The table below holds the density of states near the Fermi level, formation energy, lattice parameter b and volume per atom for 8 crystals of space group Pm. All values are computed with LDA in SIESTA.

```
crystal      DOS within 0.2 eV of the Fermi level (states/eV per atom)  formation energy (eV/atom)  b (Å)  volume per atom (Å³)
HfV2WSi4                                                         0.770                     -0.4183   3.86                 13.98
HfV3Si4                                                          0.727                     -0.5291   3.64                 13.59
CoNi2Cu3Sn2                                                      0.589                     -0.0036   4.19                 12.64
HfNb3Si4                                                         0.500                     -0.6901   3.71                 15.25
HfTa3Si4                                                         0.463                     -0.5796   3.74                 15.05
Ti3NbSi4                                                         0.458                     -0.8318   3.61                 14.36
GaAgSeS                                                          0.356                     -0.3333   3.75                 18.50
Cd2Sn2Se3S                                                       0.113                     -0.5035   4.06                 23.39
```

I see a tendency for crystals with a larger lattice parameter b to have a higher formation energy too, with some exceptions. This does not hold for Cd2Sn2Se3S and GaAgSeS: Cd2Sn2Se3S has the larger lattice parameter b of the two, 4.06 Å against 3.75 Å, and still the lower formation energy, -0.5035 eV/atom against -0.3333 eV/atom. In the series HfV3Si4 3.64 Å, HfNb3Si4 3.71 Å, HfTa3Si4 3.74 Å, only one element changes, moving down a group of the periodic table, and the lattice parameter b rises at every step. I find the largest lattice parameter b for CoNi2Cu3Sn2 (4.19 Å) and the smallest lattice parameter b for Ti3NbSi4 (3.61 Å).